## On the ionisation energy, minimum direct gap and electron affinity of films that contain germanium

The table below lists the ionisation energy, minimum direct gap and electron affinity of 9 films that contain germanium, as they were calculated with WC in GPAW. The atomic positions and cells had been relaxed with PBE before the present calculations were made.

| crystal | crystal structure | film | ionisation energy (eV) | minimum direct gap (eV) | electron affinity (eV) |
|---|---|---|---|---|---|
| Ge2Sb2Te5(010) | Cm | 12.2 Å | 4.5 | 0.593 | 3.979 |
| Si2GeN4(010) | P2_1/m | 7.5 Å | 5.9 | 0.925 | 4.933 |
| GeSn2Te2Se(11-20) | P3m1 | 8.7 Å | 4.7 | 0.838 | 3.914 |
| Ge3N4(0001) | P6_3/m | 4.7 Å | 6.2 | 0.394 | 5.768 |
| Ge2N2O(010) | Cmc2_1 | 5.8 Å | 6.3 | 1.589 | 4.749 |
| GeO2(0001) | P3_221 | 9.6 Å | 8.2 | 3.495 | 4.767 |
| SiGe4(100) | C2/m | 5.8 Å, H-capped | 4.8 | 1.687 | 3.283 |
| Si2GeC(100) | Pmn2_1 | 3.4 Å | 4.9 | 1.048 | 4.050 |
| GeSnN2(010) | Ima2 | 11.7 Å | 4.5 | 1.138 | 3.890 |

The electron affinity ranged from 3.283 eV for SiGe4(100) to 5.768 eV for Ge3N4(0001). Where the ionisation energy was higher, the electron affinity was mostly larger too. This did not hold for SiGe4(100) and Ge2Sb2Te5(010). The ionisation energy of SiGe4(100) was higher (4.8 eV against 4.5 eV), while its electron affinity was smaller (3.283 eV against 3.979 eV). The tendency was likewise broken by Ge2N2O(010) when set beside Si2GeN4(010). Its ionisation energy was higher, 6.3 eV as opposed to 5.9 eV for Si2GeN4(010), while its electron affinity was smaller, 4.749 eV as opposed to 4.933 eV. Averaged over the 4 crystals that contain nitrogen, the electron affinity came to 4.835 eV, against 3.999 eV for the remaining crystals.